### The maximum atomic spin moment and density of states near the Fermi level of point defects in crystals that contain iron

The table below lists the maximum atomic spin moment and density of states near the Fermi level of 8 point defects in crystals that contain iron, calculated with r2SCAN+rVV10 in the unnamed plane-wave code. Before these calculations were made, the crystal structures had been relaxed with a different method, r2SCAN.

```
crystal	crystal structure	defect	max. spin moment of an atom (μB)	DOS within 0.4 eV of the Fermi level (states/eV per atom)
AlFe3	Fm-3m	Co-doped, cell of 32 atoms	2.7	0.753
Fe6Si	R-3m	Ru-doped, cell of 28 atoms	2.8	0.589
ThAl8Fe4	I4/mmm	Fe-on-Al antisite (14-fold site), cell of 26 atoms	2.9	0.508
Fe7Pt	Im-3m	N interstitial, cell of 33 atoms	3.0	0.510
Ga5Fe3Co8	R-3m	Ga-on-Fe antisite (site 1 of 2), cell of 48 atoms	3.0	0.525
Fe2As	P4/nmm	Pt-doped, cell of 24 atoms	3.0	0.564
FeNi	P4/mmm	Cu-doped, cell of 32 atoms	3.0	0.621
FeIr4	I4/m	Zn-doped, cell of 30 atoms	3.2	0.758
```

Of the crystals in the table, Zn-doped FeIr4 has the largest maximum atomic spin moment, 3.2 μB, and Co-doped AlFe3 the smallest, 2.7 μB. For these crystals, knowing the maximum atomic spin moment tells us little about the density of states near the Fermi level, since the two are not clearly related here.